Densities of states near the Fermi level in crystals that contain silicon

The densities of states near the Fermi level of 8 crystals that contain silicon were calculated with revTPSS, using VASP, and are collected in the table. Geometries were taken from a prior relaxation with PBEsol. Unlike the other quantities, the mean atomic mass is obtained from the formula rather than from the calculations. These calculations do not settle whether all the crystals considered can be made, and several exist only on paper.

| crystal | structure | DOS within 0.2 eV of the Fermi level (states/eV per atom) | mean atomic mass (u) |
|---|---|---|---|
| ScNbSi4 | I4/mmm | 0.53 | 41.70 |
| Mo2Si3C5 | P3m1 | 0.33 | 33.62 |
| Ti3WSi2Ge2 | Pm | 0.50 | 66.11 |
| ZrHfTi2Si4 | Pm | 0.27 | 59.72 |
| Pt2SiGe | Pmn2_1 | 0.23 | 122.72 |
| NiIr3Si4 | R3 | 0.28 | 93.46 |
| Zr2NbRu3Si3 | Amm2 | 0.59 | 73.65 |
| Zr3Mo3Si2 | R32 | 1.06 | 77.21 |

The lowest density of states near the Fermi level in the table is that of Pt2SiGe (0.23 states/eV per atom), and the highest density of states near the Fermi level is that of Zr3Mo3Si2 (1.06 states/eV per atom). In this set, mean atomic mass and density of states near the Fermi level do not appear to be related in any clear way. Separating the 3 crystals that contain zirconium from the others gives mean density of states near the Fermi level values of 0.64 states/eV per atom and 0.37 states/eV per atom, respectively.